Table of calculated densities of states near the Fermi level: crystals of space group Cmmm

This table gives calculated values, not measured ones: the densities of states near the Fermi level of 12 crystals of space group Cmmm, obtained with PBEsol in FLEUR. A relaxation with PBE precedes these calculations and supplies the crystal structures. The mean atomic mass column derives from the formula of each crystal, not from the calculations.

| crystal | mean atomic mass (u) | DOS within 0.2 eV of the Fermi level (states/eV per atom) |
|---|---|---|
| TaRe | 183.58 | 0.54 |
| TaW5 | 183.36 | 0.39 |
| TiW5 | 161.18 | 0.48 |
| TaMo | 138.45 | 0.72 |
| NbMo | 94.43 | 0.64 |
| HfTa2NbC4 | 85.17 | 0.32 |
| TaWO4 | 71.46 | 0.51 |
| TiVGe2 | 61.02 | 0.72 |
| CaZn2Cu3 | 60.25 | 0.45 |
| NbWO4 | 56.79 | 0.49 |
| VWO4 | 49.80 | 0.50 |
| TaV3C4 | 47.73 | 0.49 |

Across these crystals, knowing the mean atomic mass tells little about the density of states near the Fermi level. TiVGe2 and CaZn2Cu3 have nearly the same mean atomic mass (61.02 u and 60.25 u) but clearly different values of the density of states near the Fermi level (0.72 states/eV per atom and 0.45 states/eV per atom).